### Point defects in crystals that contain aluminium: distance to the site's neighbours, maximum gap near the Fermi level and change in volume per atom

Here are 9 point defects in crystals that contain aluminium with their distance to the site's neighbours, maximum gap near the Fermi level and change in volume per atom. The values come from r2SCAN calculations run in VASP 6.6.1.

\begin{tabular}{lrrrrr}
\hline
crystal & crystal structure & defect & mean distance to neighbours (Å) & max. gap near the Fermi level (eV) & change in volume (\%) \\
\hline
Al3InSb4 & P-43m & 6.25\% Ge & 2.52 & 1.1 & -1.4 \\
Sc2AlIn3N6 & Pm & Ga-doped, cell of 24 atoms & 2.31 & 2.4 & -0.5 \\
AlInAs2 & R3m & Ge-doped, cell of 32 atoms & 2.50 & 0.9 & 0.0 \\
Al3InN4 & Pm & 6.25\% C & 2.02 & 1.3 & 0.7 \\
AlGa3Sb4 & P-43m & Ge-doped, cell of 32 atoms & 2.72 & 0.3 & 1.0 \\
Al5GaN6 & P31m & 5.56\% O & 1.96 & 4.1 & 1.2 \\
GaAlAs2 & R3m & Hg-doped, cell of 28 atoms & 2.61 & 1.2 & 1.4 \\
Al2O3 & R3m & Cd-doped, cell of 35 atoms & 2.08 & 4.2 & 4.6 \\
AlN & rock salt & 12.5\% Er & 2.19 & 1.5 & 10.0 \\
\hline
\end{tabular}

The largest maximum gap near the Fermi level here belongs to Cd-doped Al2O3, at 4.2 eV. The smallest maximum gap near the Fermi level belongs to Ge-doped AlGa3Sb4, at 0.3 eV. The maximum gap near the Fermi level and the distance to the site's neighbours tend to move in opposite directions here. Where the maximum gap near the Fermi level is larger, the distance to the site's neighbours is usually smaller. Ga-doped Sc2AlIn3N6 and Al3InN4 with 6.25% C go against it. The maximum gap near the Fermi level of Ga-doped Sc2AlIn3N6 is larger than that of Al3InN4 with 6.25% C (2.4 eV and 1.3 eV), but the distance to the site's neighbours of Ga-doped Sc2AlIn3N6 is larger: 2.31 Å compared with 2.02 Å.